Crystals of space group C2/m compared by band gap, effective hole mass and effective electron mass

Calculated values of band gap, effective hole mass and effective electron mass for 13 crystals of space group C2/m are collected in the table. The calculations used r2SCAN+D3(BJ) in GPAW. Mean atomic masses are taken from the formula and are not results of the calculations.

| crystal | band gap (eV) | mean atomic mass (u) | hole mass (mₑ) | electron mass (mₑ) |
|---|---|---|---|---|
| ZrMo2O8 | 3.3 | 37.37 | 2.241 | 1.01 |
| ZrHfMo4O16 | 3.3 | 41.34 | 2.186 | 1.04 |
| Cd3Bi2S2Cl8 | 3.0 | 73.53 | 1.756 | 0.81 |
| AlCl3 | 5.8 | 33.33 | 1.499 | 0.96 |
| ZrSn2S6 | 1.0 | 57.89 | 1.167 | 0.78 |
| TeI | 0.9 | 127.25 | 1.068 | 0.32 |
| Hf2SnS6 | 1.0 | 74.23 | 0.930 | 0.60 |
| HfSn2S6 | 1.0 | 67.59 | 0.752 | 0.77 |
| TiSn2S6 | 0.6 | 53.07 | 0.677 | 1.13 |
| GaSe | 1.1 | 74.35 | 0.320 | 0.29 |
| Hf4TiSe10 | 0.3 | 103.44 | 0.245 | 0.62 |
| As2Te3 | 0.5 | 106.53 | 0.157 | 0.14 |
| AsPTe3 | 0.3 | 97.74 | 0.131 | 0.13 |

Of the crystals in the table, ZrMo2O8 has the largest effective hole mass, 2.241 mₑ, and AsPTe3 the smallest effective hole mass, 0.131 mₑ. The effective hole mass and the band gap tend to rise together: a crystal whose effective hole mass is larger usually has a larger band gap. Against the trend, the band gap of TeI (0.9 eV) is smaller than that of GaSe (1.1 eV), even though the effective hole mass of TeI is larger, 1.068 mₑ against 0.320 mₑ. Down the group, the effective hole mass shows no steady trend: TiSn2S6 0.677 mₑ, ZrSn2S6 1.167 mₑ, HfSn2S6 0.752 mₑ.